# Calculated electron affinity and band gap of sheets that contain sulfur

Calculations with rSCAN in VASP 6.6.1 supplied the electron affinity and band gap shown below for 6 sheets that contain sulfur. All structures used here had first been relaxed with r2SCAN+D3(BJ).

| crystal | form | electron affinity (eV) | band gap (eV) |
|---|---|---|---|
| Hf3Se5S | single layer | 4.99 | 1.1 |
| SnS2 | 3 layers | 5.32 | 1.8 |
| W2SeS3 | 2 layers | 3.74 | 1.4 |
| Hf2SnS6 | single layer | 5.52 | 1.4 |
| Hf2TiS6 | 2 layers | 5.71 | 0.8 |
| HfSeS | 2 layers | 5.08 | 1.1 |

Of the crystals listed, SnS2 has the largest band gap, at 1.8 eV, and Hf2TiS6 the smallest, at 0.8 eV. No consistent connection between the electron affinity and the band gap can be seen among these crystals.